Computed elastic constant C44 and mean nearest-neighbour distance for a set of crystals of space group P-6m2 that contain phosphorus

The following data cover 7 crystals of space group P-6m2 that contain phosphorus. For each crystal they give the elastic constant C44 and mean nearest-neighbour distance, calculated with SevenNet-0 in SevenNet.

\begin{tabular}{lrr}
\hline
crystal & C44 (GPa) & mean nearest-neighbour distance (Å) \\
\hline
Cs2TiPCl & 6 & 3.04 \\
Na6BiP & 7 & 2.99 \\
Gd2GaAu2P & 22 & 2.76 \\
Zn2PBr & 25 & 2.54 \\
InCo4P & 2 & 2.37 \\
Co4GeP & 1 & 2.33 \\
LiNi6P4 & 32 & 2.29 \\
\hline
\end{tabular}

Cs2TiPCl shows the largest mean nearest-neighbour distance in the table, with 3.04 Å. LiNi6P4 lies at the other end, with 2.29 Å. No systematic trend links the elastic constant C44 to the mean nearest-neighbour distance in this set.